This table holds calculated values of degree of spin polarisation near the Fermi level and net spin moment per atom for 15 crystals of space group P4/mmm. The calculations used LDA (VWN) and were run in FLEUR. Structures used here come from earlier relaxations with PBE. Unlike the other columns, the mean atomic mass comes from the formula and not from the calculations.

```
crystal    mean atomic mass (u)  degree of spin polarisation (%)  net moment per atom (μB)
InNi6Sn                    73.2                            15.76                      0.04
Ba2NbRuO6                  56.5                             7.88                      0.07
Ti2MnFe                    51.6                            14.03                      0.07
Co2IrRu                   102.8                             0.69                      0.42
Sr2FePtO6                  52.2                            21.23                      0.43
Ni3Pd                      70.6                            76.69                      0.54
ZrCrN2                     42.8                            21.80                      0.71
Co2NiAg                    71.1                            79.57                      1.00
MnGa                       62.3                            28.77                      1.23
Mn2ZnCd                    71.9                            65.72                      1.58
Mn4Zn3Au                   76.6                            33.72                      1.67
Fe2CoNi                    57.3                            49.80                      1.79
Fe3Co2Pt                   80.1                            55.68                      1.99
Mn3Co2Ni                   56.9                            54.10                      2.11
MnNi                       56.8                            61.11                      2.15
```

In most pairs of crystals, the one with the higher degree of spin polarisation near the Fermi level also has the larger net spin moment per atom. Ni3Pd and Mn4Zn3Au go against this tendency. Ni3Pd has the higher degree of spin polarisation near the Fermi level (76.69 % against 33.72 %), yet its net spin moment per atom, 0.54 μB, is smaller than that of Mn4Zn3Au, 1.67 μB. Co2NiAg and Mn3Co2Ni do not follow the tendency either. Co2NiAg reaches the higher degree of spin polarisation near the Fermi level of the two (79.57 % against 54.10 %), yet its net spin moment per atom (1.00 μB) is smaller than that of Mn3Co2Ni (2.11 μB).